**Density, transverse speed of sound, shear modulus and volume per atom for a set of crystals that contain selenium**

The table below lists the density, transverse speed of sound, shear modulus and volume per atom of 10 crystals that contain selenium. All values were calculated with SevenNet-l3i5 in SevenNet.

```
crystal               density (g/cm³)  transverse speed of sound (km/s)  shear modulus (GPa)  volume per atom (Å³)
CdHg4Te4Se (I-4)                7.009                             1.306                 11.9                  35.6
Ag2Sb2Te3Se (I4/mmm)            6.925                             1.578                 17.2                  27.6
Y3BiSe2O4 (Amm2)                6.289                             1.709                 18.4                  18.4
InSe (rock salt)                6.155                             1.668                 17.1                  26.1
Ge3SnTe2Se2 (Pm)                5.665                             1.270                  9.1                  27.5
AlGa3Ag4Se8 (C2)                5.238                             1.719                 15.5                  25.7
Mg2Cd2TeSe3 (Pmm2)              4.409                             1.831                 14.8                  30.0
MgZnTeSe (Pmm2)                 4.307                             2.021                 17.6                  28.6
NbSeF2 (P4/mmm)                 4.052                             3.138                 39.9                  21.5
Mn2SeSO8 (Amm2)                 3.627                             2.769                 27.8                  13.3
```

- Crystals with a higher transverse speed of sound tend to have a higher shear modulus as well.
- The tendency does not hold for Mg2Cd2TeSe3 and Ag2Sb2Te3Se. Of the two, Mg2Cd2TeSe3 has the higher transverse speed of sound, at 1.831 km/s compared with 1.578 km/s. Its shear modulus, however, is lower: 14.8 GPa compared with 17.2 GPa.
- The 5 crystals that contain tellurium have a mean shear modulus of 14.1 GPa. For the others, the mean is 23.7 GPa.